### Calculated degree of spin polarisation near the Fermi level, net spin moment per atom and density of states near the Fermi level for crystals that contain manganese

We calculated degree of spin polarisation near the Fermi level, net spin moment per atom and density of states near the Fermi level for 6 crystals that contain manganese with AM05 in SIESTA, and the results are collected in the table below. The geometries were taken as relaxed with r2SCAN, a different method from the one used for these results. The mean atomic mass column is worked out from the formula and is not an output of the calculations.

```
crystal   structure  degree of spin polarisation (%)  net moment per atom (μB)  mean atomic mass (u)  DOS within 0.2 eV of the Fermi level (states/eV per atom)
MnAu2Sn     Heusler                               42                       1.0                   142                                                        0.3
MnAg2Sn     Heusler                               35                       1.0                    97                                                        0.3
MnPd2Sn     Heusler                               16                       1.0                    97                                                        0.5
MnPt2Sn     Heusler                               20                       1.0                   141                                                        0.5
MnPdO2         R-3m                               15                       0.8                    48                                                        0.5
Sr2MnWO6      Fm-3m                               23                       0.5                    51                                                        0.2
```

In most cases a higher degree of spin polarisation near the Fermi level goes along with a lower density of states near the Fermi level. The trend breaks for MnAu2Sn and Sr2MnWO6. With 42 % against 23 %, the degree of spin polarisation near the Fermi level of MnAu2Sn is higher, while its density of states near the Fermi level of 0.3 states/eV per atom is higher than the 0.2 states/eV per atom of Sr2MnWO6. MnAu2Sn comes out on top for degree of spin polarisation near the Fermi level with 42 %, while MnPdO2 sits at the bottom with 15 %.